## Table of work function and density of states near the Fermi level: films with (001) faces

Calculated values of work function and density of states near the Fermi level are given below for 15 films with (001) faces. All calculations used LDA and were run in GPAW. Before these calculations, all structures had been relaxed using r2SCAN.

| crystal | crystal structure | film | work function (eV) | DOS within 0.2 eV of the Fermi level (states/eV per atom) |
|---|---|---|---|---|
| TiRuO4(001) | P2_1/c | 4.9 Å | 6.1 | 0.43 |
| CoNiB2(001) | P2_1/m | 16.0 Å | 5.0 | 0.49 |
| NiSi(001) | P2_13 | 11.2 Å | 4.9 | 0.34 |
| PtGe(001) | Pnma | 9.1 Å | 4.9 | 0.44 |
| YC2(001) | I4/mmm | 12.3 Å | 4.6 | 0.30 |
| TiTa2C3(001) | Immm | 4.7 Å | 4.5 | 0.71 |
| MgAl2Cu(001) | Cmcm | 10.6 Å | 4.4 | 0.47 |
| LuBi(001) | rock salt | 15.3 Å | 4.3 | 0.14 |
| Cd(001) | I4/mmm | 13.1 Å | 4.2 | 0.46 |
| Zr2Cu(001) | I4/mmm | 22.1 Å | 4.2 | 1.12 |
| TaC(001) | rock salt | 11.1 Å | 4.1 | 0.33 |
| MgZn2(001) | C2/c | 9.7 Å | 4.0 | 0.28 |
| Hf2NbC3(001) | I4/mmm | 20.4 Å | 3.9 | 0.23 |
| Ta2NbC3(001) | Cmcm | 4.4 Å | 3.8 | 0.35 |
| LiCoAs(001) | P4/nmm | 18.2 Å | 3.1 | 0.82 |

For work function, the extremes are TiRuO4(001) at 6.1 eV and LiCoAs(001) at 3.1 eV, the former being the largest and the latter the smallest in the table. The density of states near the Fermi level and the work function do not appear to be related in any consistent way here.